# Crystals that contain iodine: minimum direct gaps

With HSE06 in VASP, we calculate the minimum direct gaps of 11 crystals that contain iodine and list them below. Before these calculations, we relax the crystal structures with PBE+D3(BJ). The formula fixes the mean atomic mass, so no calculation enters it.

| crystal | structure | minimum direct gap (eV) | mean atomic mass (u) |
|---|---|---|---|
| MgI2 | CdI2 type | 4.8 | 92.70 |
| CdI2 | P6_3mc | 3.3 | 122.07 |
| CuI | zinc blende | 2.7 | 95.22 |
| BiSbS2I2 | Pmn2_1 | 2.4 | 108.11 |
| HfTiI8 | P2 | 2.0 | 124.16 |
| MgZnAsI | P3m1 | 1.4 | 72.88 |
| Zn2IN | P3m1 | 1.3 | 67.92 |
| Zn2AsI | R3m | 1.2 | 83.15 |
| BiI | C2/m | 1.1 | 167.94 |
| Cd2AsI | P3m1 | 0.5 | 106.66 |
| CaZnAsI | P3m1 | 0.5 | 76.82 |

In this table, the minimum direct gap and the mean atomic mass show no clear relation. Splitting the table, we find a mean minimum direct gap of 0.9 eV among the 4 crystals that contain arsenic and 2.5 eV among the remaining ones.

We cannot tell from such calculations whether every crystal here can be made. A few of them exist only on paper.